For 9 crystals of three elements, the density, volume per atom and maximum atomic spin moment were calculated with PBE, using the unnamed plane-wave code, and the results are collected in the following table. The mean atomic mass given in the table is not a result of the calculations but follows directly from the formula.

```
crystal,density (g/cm³),volume per atom (Å³),mean atomic mass (u),max. spin moment of an atom (μB)
Co5Ir3Si8 (Cm),8.9,12.710,69,0.497
AlGaFe2 (P4/mmm),7.2,11.997,52,0.747
PrYH6 (P4/mmm),5.3,9.169,29,1.903
FeMoAs2 (Pmn2_1),8.1,15.422,75,1.933
MnCo2Ni (Pmm2),8.7,11.085,58,2.247
Mn3Co3Sn2 (Amm2),8.7,13.837,72,2.485
AlCo2O4 (spinel),4.9,10.032,30,2.745
Mn3SnO (R-3m),7.3,13.634,60,2.786
Fe3Co4Pt5 (Pmmm),14.3,13.360,115,3.078
```

The volume per atom ranges from 9.169 Å³ for PrYH6 to 15.422 Å³ for FeMoAs2. As a rule, though with some exceptions, the crystals with a larger volume per atom are also those with a higher mean atomic mass.

Mn3Co3Sn2 departs from this trend. Its volume per atom is larger than that of Fe3Co4Pt5 (13.837 Å³ against 13.360 Å³), yet its mean atomic mass is lower (72 u against 115 u). The 3 crystals that contain iron have a mean volume per atom of 13.593 Å³, compared with 11.745 Å³ for the remainder. PBE usually gives volumes slightly larger than measured, and hence densities slightly too low.